**Maximum gap near the Fermi level, distance to the site's neighbours and substitution energy in a set of arsenic-doped crystals that contain sulfur**

Below are 16 arsenic-doped crystals that contain sulfur. Their maximum gap near the Fermi level, distance to the site's neighbours and substitution energy come from PBEsol calculations carried out in VASP.

```
crystal  crystal structure                                                                defect  max. gap near the Fermi level (eV)  mean distance to neighbours (Å)  substitution energy (eV)
MgCo2S4             spinel                                            As-doped, cell of 28 atoms                                0.21                            2.387                     1.538
CaPbS2                R-3m                                            As-doped, cell of 28 atoms                                1.46                            2.907                     2.510
Al2SeS                   –                                     As-doped, sheet, cell of 36 atoms                                1.11                            2.386                     2.155
MoS2                     –                                     As-doped, sheet, cell of 36 atoms                                1.74                            2.564                     2.177
Zn6SeS5               P3m1                                            As-doped, cell of 36 atoms                                1.49                            2.383                     2.565
Cd3Se2S                 R3                                            As-doped, cell of 24 atoms                                0.47                            2.582                     2.153
PtS               P4_2/mmc     As-doped, −1% biaxial strain in the (001) plane, cell of 32 atoms                                0.46                            2.371                     1.273
Ga2TeSO               Imm2                                            As-doped, cell of 30 atoms                                0.93                            2.437                     1.315
Cd2SeS                 R3m  As-doped, +0.5% biaxial strain in the (0001) plane, cell of 28 atoms                                0.54                            2.583                     2.234
MgCd2S3               P3m1                                            As-doped, cell of 24 atoms                                1.03                            2.592                     3.140
MgCdSeS                R3m                                            As-doped, cell of 28 atoms                                0.98                            2.613                     2.606
CdS            zinc blende                                            As-doped, cell of 32 atoms                                0.74                            2.565                     2.372
Cd6Se5S               P3m1                                            As-doped, cell of 36 atoms                                0.36                            2.580                     2.007
PtSnS                P2_13                                            As-doped, cell of 24 atoms                                0.37                            2.519                     0.896
RuS2                  Pa-3                                            As-doped, cell of 24 atoms                                0.35                            2.368                     1.374
HfSO                 P2_13                                            As-doped, cell of 24 atoms                                1.74                            2.938                     3.315
```

The maximum gap near the Fermi level and the substitution energy tend to rise together: a larger maximum gap near the Fermi level usually means a higher substitution energy. As-doped MoS2 and As-doped MgCdSeS go against this tendency: As-doped MoS2 has the larger maximum gap near the Fermi level (1.74 eV against 0.98 eV), yet its substitution energy, 2.177 eV, is lower than that of As-doped MgCdSeS, 2.606 eV.